**Crystals of space group I4/mmm: mean nearest-neighbour distance and density of states near the Fermi level**

The values of mean nearest-neighbour distance and density of states near the Fermi level shown here for 15 crystals of space group I4/mmm were obtained from calculations with r2SCAN, run in VASP 6.6.1.

| crystal | mean nearest-neighbour distance (Å) | DOS within 0.2 eV of the Fermi level (states/eV per atom) |
|---|---|---|
| Sc2CuO4 | 2.01 | 0.1 |
| Sr2IrO4 | 2.13 | 0.5 |
| CaFe2As2 | 2.46 | 0.4 |
| Al5Ni4 | 2.49 | 0.4 |
| CsCo2As2 | 2.56 | 0.5 |
| Al2Pt | 2.58 | 0.2 |
| BaPd2P2 | 2.60 | 0.4 |
| BaRh2Ge2 | 2.64 | 0.2 |
| CaPd2Ge2 | 2.66 | 0.5 |
| Al4Cu | 2.68 | 0.3 |
| SrAg2Ge2 | 2.73 | 0.3 |
| ThMn2 | 2.76 | 1.1 |
| Ti2AlCu | 2.77 | 1.1 |
| Ag | 2.83 | 0.3 |
| MgIn2 | 3.16 | 0.4 |

In mean nearest-neighbour distance, the table spans from Sc2CuO4, at 2.01 Å, up to MgIn2, at 3.16 Å. Within this set, there is no evident tendency linking mean nearest-neighbour distance with density of states near the Fermi level. For SrAg2Ge2 and ThMn2, the mean nearest-neighbour distance is nearly equal (2.73 Å against 2.76 Å), whereas the density of states near the Fermi level differs markedly (0.3 states/eV per atom against 1.1 states/eV per atom).